**The formation energy and volume per atom of crystals of space group P4_2/mnm**

VASP 6.6.1 was used with PBE to calculate the formation energy and volume per atom of 16 crystals of space group P4_2/mnm. The table gives the results. Unlike the other columns, the mean atomic mass is fixed by the formula. It was not calculated.

```json
[
  {"crystal": "Nb4Mn5Mo6", "formation energy (eV/atom)": 0.028, "volume per atom (Å³)": 14.9, "mean atomic mass (u)": 81.47},
  {"crystal": "VGaIn2", "formation energy (eV/atom)": 0.025, "volume per atom (Å³)": 22.1, "mean atomic mass (u)": 87.58},
  {"crystal": "ZnO", "formation energy (eV/atom)": -1.414, "volume per atom (Å³)": 13.0, "mean atomic mass (u)": 40.69},
  {"crystal": "YNi4As2", "formation energy (eV/atom)": -0.632, "volume per atom (Å³)": 14.1, "mean atomic mass (u)": 67.65},
  {"crystal": "ZrFe4P2", "formation energy (eV/atom)": -0.721, "volume per atom (Å³)": 12.2, "mean atomic mass (u)": 53.79},
  {"crystal": "MgTa2O6", "formation energy (eV/atom)": -2.885, "volume per atom (Å³)": 11.7, "mean atomic mass (u)": 53.58},
  {"crystal": "DyMn4Si2", "formation energy (eV/atom)": -0.392, "volume per atom (Å³)": 13.5, "mean atomic mass (u)": 62.63},
  {"crystal": "SmCo4P2", "formation energy (eV/atom)": -0.711, "volume per atom (Å³)": 12.9, "mean atomic mass (u)": 64.01},
  {"crystal": "HfMnInNi2", "formation energy (eV/atom)": -0.190, "volume per atom (Å³)": 15.7, "mean atomic mass (u)": 93.13},
  {"crystal": "ScNi4As2", "formation energy (eV/atom)": -0.585, "volume per atom (Å³)": 13.5, "mean atomic mass (u)": 61.37},
  {"crystal": "LaNi4As2", "formation energy (eV/atom)": -0.577, "volume per atom (Å³)": 15.1, "mean atomic mass (u)": 74.79},
  {"crystal": "Li3AuO3", "formation energy (eV/atom)": -1.422, "volume per atom (Å³)": 10.9, "mean atomic mass (u)": 37.97},
  {"crystal": "GaFeHg2", "formation energy (eV/atom)": 0.129, "volume per atom (Å³)": 20.1, "mean atomic mass (u)": 131.69},
  {"crystal": "MnGa2Ge", "formation energy (eV/atom)": -0.134, "volume per atom (Å³)": 16.6, "mean atomic mass (u)": 66.75},
  {"crystal": "TaO2", "formation energy (eV/atom)": -2.586, "volume per atom (Å³)": 12.0, "mean atomic mass (u)": 70.98},
  {"crystal": "HoNi4As2", "formation energy (eV/atom)": -0.627, "volume per atom (Å³)": 14.1, "mean atomic mass (u)": 78.51}
]
```

Crystals with a higher formation energy mostly have a larger volume per atom as well. Nb4Mn5Mo6 and HfMnInNi2 break the tendency. With 0.028 eV/atom, the formation energy of Nb4Mn5Mo6 is higher than the −0.190 eV/atom of HfMnInNi2. Its volume per atom, 14.9 Å³, is smaller than the 15.7 Å³ of HfMnInNi2. The tendency fails for DyMn4Si2 and YNi4As2 too. With −0.392 eV/atom against −0.632 eV/atom, DyMn4Si2 has the higher formation energy. Its volume per atom, 13.5 Å³, is smaller than the 14.1 Å³ found for YNi4As2.